For each of 11 point defects in crystals that contain zinc, the table gives maximum shift of a host atom, outward shift of the neighbours and defect formation energy. These are PET-OMat-S results obtained with UPET 0.3.1.

```
crystal     crystal structure                                                                defect  max. shift of a host atom (Å)  mean outward shift of neighbours (Å)  defect formation energy (eV)
MgZnF4                   Cmmm   Mg vacancy, −2% biaxial strain in the (001) plane, cell of 23 atoms                           0.18                                  0.14                         11.60
ZnCdSiO4           I2_12_12_1                                   Cd-on-Si antisite, cell of 28 atoms                           0.68                                  0.42                          9.74
Mg3Zn4O7                  R3m                            Mg vacancy (site 1 of 3), cell of 41 atoms                           0.28                                  0.27                          7.99
MgZnCd2S4                P3m1                                          Mg vacancy, cell of 31 atoms                           0.10                                  0.06                          5.41
SrZn2P2                 P-3m1                                          Sr vacancy, cell of 29 atoms                           0.06                                  0.03                          3.96
La2ZnNiSb4              P-4m2                                   Sb-on-Ni antisite, cell of 32 atoms                           0.46                                  0.41                          2.24
Zn2CdS3                  P3m1                   S vacancy (next to 3 Cd and 1 Zn), cell of 23 atoms                           0.46                                 -0.24                          2.07
ZnSnAs2                  P3m1                                          Zn vacancy, cell of 35 atoms                           0.20                                 -0.19                          2.07
Zn11Ir2                 I-43m                                   Zn-on-Ir antisite, cell of 26 atoms                           0.12                                  0.02                          1.45
ZnO                    I4/mmm  O vacancy, −0.8% biaxial strain in the (001) plane, cell of 31 atoms                           0.09                                 -0.07                          1.43
Zn3Sn2PbP6              P-4m2                             P vacancy (site 3 of 3), cell of 23 atoms                           0.40                                  0.04                          0.62
```

In most cases, the higher the defect formation energy, the larger the outward shift of the neighbours. One exception: the S vacancy in Zn2CdS3, with defect formation energy 2.07 eV, has an outward shift of the neighbours of -0.24 Å, while the P vacancy in Zn3Sn2PbP6, with defect formation energy 0.62 eV, has 0.04 Å. So the S vacancy in Zn2CdS3 has the higher defect formation energy but its outward shift of the neighbours is smaller. The energies given are for neutral defects, with the pure elements as the source and sink of exchanged atoms.